## Point defects in crystals that contain sulfur, calculated distance to the site's neighbours, maximum gap near the Fermi level and change in volume per atom

The following distance to the site's neighbours, maximum gap near the Fermi level and change in volume per atom of 10 point defects in crystals that contain sulfur come from calculations I ran in the unnamed code with HSE06+D3(BJ).

| crystal | crystal structure | defect | mean distance to neighbours (Å) | max. gap near the Fermi level (eV) | change in volume (%) |
|---|---|---|---|---|---|
| GeS2 | P4_2/nmc | Bi-doped, cell of 24 atoms | 2.566 | 1.19 | 3.8 |
| HfS3 | P2_1/m | Te-doped, cell of 32 atoms | 2.808 | 1.54 | 2.3 |
| Hf2PtS6 | P-3m1 | I-doped, cell of 36 atoms | 2.888 | 0.89 | 1.7 |
| TiS2 | CdI2 type | 12.5% Br | 2.594 | 0.43 | 1.1 |
| Zn2In2S5 | R3m | Cd-doped, cell of 36 atoms | 2.490 | 1.21 | 1.1 |
| HfS2 | CdI2 type | Se-doped, cell of 27 atoms | 2.647 | 1.51 | 0.8 |
| SiS2 | P2_1/c | Ge-doped, cell of 36 atoms | 2.212 | 3.87 | 0.5 |
| NbS3 | P-1 | Ta-doped, cell of 32 atoms | 2.518 | 0.96 | −0.1 |
| SnS2 | R-3m | Ir-doped, cell of 36 atoms | 2.370 | 1.42 | −1.8 |
| S | P3_221 | Co-doped, cell of 27 atoms | 2.238 | 1.90 | −2.0 |

The change in volume per atom is largest for Bi-doped GeS2 and smallest for Co-doped S. I see a general tendency for change in volume per atom and distance to the site's neighbours to increase together. The tendency does not hold for Bi-doped GeS2 and I-doped Hf2PtS6. Although Bi-doped GeS2 has the larger change in volume per atom, 3.8 % compared with 1.7 %, its distance to the site's neighbours of 2.566 Å is smaller than the 2.888 Å of I-doped Hf2PtS6. Another case I noted: the change in volume per atom of Ge-doped SiS2 is larger than that of Ir-doped SnS2 (0.5 % and −1.8 %), while its distance to the site's neighbours, at 2.212 Å, is smaller than the 2.370 Å I obtained for Ir-doped SnS2.